**Crystals of space group P3m1 that contain silver: lattice parameter c, mean nearest-neighbour distance and formation energy**

Below are SCAN results for 8 crystals of space group P3m1 that contain silver. The calculations were run in VASP 6.6.1 and give the lattice parameter c, mean nearest-neighbour distance and formation energy of each crystal.

```
crystal,c (Å),mean nearest-neighbour distance (Å),formation energy (eV/atom)
In2Cu3Ag,12.80,2.638,0.198
Co2AgRh,8.60,2.493,0.167
AgRhRu2,8.92,2.594,0.164
InCuAg2,9.03,2.747,0.116
Ga2Cu3Ag,12.59,2.571,0.044
Al2Cu3Ag,12.37,2.564,-0.066
Cu3AgPt2,12.93,2.587,-0.104
Ag2PbAsI,8.12,2.730,-0.153
```

The mean nearest-neighbour distance of InCuAg2 is the largest in this set, at 2.747 Å. At the other end, Co2AgRh has a mean nearest-neighbour distance of 2.493 Å. Lattice parameter c and mean nearest-neighbour distance show no clear relation in this table. For Al2Cu3Ag 2.564 Å, Ga2Cu3Ag 2.571 Å, In2Cu3Ag 2.638 Å, the mean nearest-neighbour distance increases monotonically. The only change along the series is one element descending its group.